### Maximum atomic spin moment and gap between filled and empty levels of point defects in crystals that contain sulfur: calculated values

For 6 point defects in crystals that contain sulfur, the maximum atomic spin moment and gap between filled and empty levels were computed with LDA in GPAW, and the results appear in the table.

```
crystal     crystal structure                                                                defect  max. spin moment of an atom (μB)  gap between filled and empty levels (eV)
S                      P3_121  Br-doped, +1.5% biaxial strain in the (0001) plane, cell of 24 atoms                              0.22                                     0.243
Na2SO4                   Fddd                                                                 25% V                              0.12                                     0.000
Li3PSeS3                   Cm                                            Cl-doped, cell of 64 atoms                              0.22                                     0.453
K2PtS2                   Immm                                            Fe-doped, cell of 35 atoms                              1.72                                     0.400
Zn5CdTe3S3               P3m1                            Zn vacancy (site 5 of 5), cell of 35 atoms                              0.00                                     0.000
Ga2CS                     R3m                            Ga vacancy (3-fold site), cell of 27 atoms                              0.10                                     0.000
```

The gap between filled and empty levels and the maximum atomic spin moment tended to go up together in this table. Not every pair followed this tendency. Cl-doped Li3PSeS3 had the larger gap between filled and empty levels (0.453 eV against 0.400 eV for Fe-doped K2PtS2), yet its maximum atomic spin moment was smaller: 0.22 μB against 1.72 μB.